### Calculated values of Young's modulus and Poisson's ratio for crystals of space group Pm-3m that contain nitrogen

We calculate the Young's modulus and Poisson's ratio of 17 crystals of space group Pm-3m that contain nitrogen with PBEsol in VASP 6.6.1, and the table below gives the results.

| crystal | Young's modulus (GPa) | Poisson's ratio |
|---|---|---|
| Ca3SbN | 124 | 0.17 |
| Al4PN3 | 371 | 0.18 |
| Sc3HfN4 | 439 | 0.19 |
| Sc3TiN4 | 431 | 0.19 |
| Sc3ZrN4 | 423 | 0.20 |
| Lu3InN | 188 | 0.20 |
| Y3CdN | 152 | 0.21 |
| Sc3SnN | 202 | 0.21 |
| LuTi3N4 | 447 | 0.21 |
| Sc4CN3 | 340 | 0.22 |
| Ti4BN3 | 455 | 0.22 |
| La3AlN | 112 | 0.24 |
| Zr4PN3 | 327 | 0.25 |
| GaIn3N4 | 269 | 0.26 |
| Nb4CN3 | 457 | 0.27 |
| Fe3NiN | 193 | 0.29 |
| Ti3InN | 95 | 0.40 |

Sorting by Young's modulus leaves the Poisson's ratio without a clear pattern. The series Sc3TiN4 0.19, Sc3ZrN4 0.20, Sc3HfN4 0.19 replaces one element by the next one down the group, and the Poisson's ratio does not move steadily in one direction. Of all entries, Ti3InN shows the highest Poisson's ratio (0.40) and Ca3SbN the lowest Poisson's ratio (0.17).